Sheets that contain zirconium: mean nearest-neighbour distance, ionisation energy and band gap

The table lists the mean nearest-neighbour distance, ionisation energy and band gap of 11 sheets that contain zirconium, calculated with PBE in GPAW.

| crystal | mean nearest-neighbour distance (Å) | ionisation energy (eV) | band gap (eV) |
|---|---|---|---|
| ZrSn3SeS7 | 2.5653 | 6.5 | 0.64 |
| Zr2PtSnS8 | 2.4815 | 6.4 | 0.95 |
| ZrHfBr2N2 | 2.3982 | 6.3 | 1.80 |
| Zr4SeS7 | 2.5755 | 6.3 | 1.01 |
| Zr3PtSeS7 | 2.4888 | 6.2 | 0.69 |
| Zr2Hf2Se5S3 | 2.6087 | 5.8 | 0.67 |
| ZrSe2 | 2.7010 | 5.6 | 0.49 |
| ZrHfPt2Se8 | 2.5727 | 5.5 | 0.89 |
| Zr4TeSe3S4 | 2.6245 | 5.5 | 0.41 |
| ZrHfI2N2 | 2.4603 | 5.1 | 0.86 |
| Zr2TeSeS2 | 2.6420 | 5.0 | 0.00 |

There is a tendency for the mean nearest-neighbour distance to be smaller where the band gap is larger. The tendency does not hold for Zr4SeS7 and Zr3PtSeS7. Although Zr4SeS7 has a larger band gap, 1.01 eV compared with 0.69 eV, its mean nearest-neighbour distance of 2.5755 Å is larger than the 2.4888 Å of Zr3PtSeS7. Across the table, the band gap spans from 0.00 eV for Zr2TeSeS2 up to 1.80 eV for ZrHfBr2N2.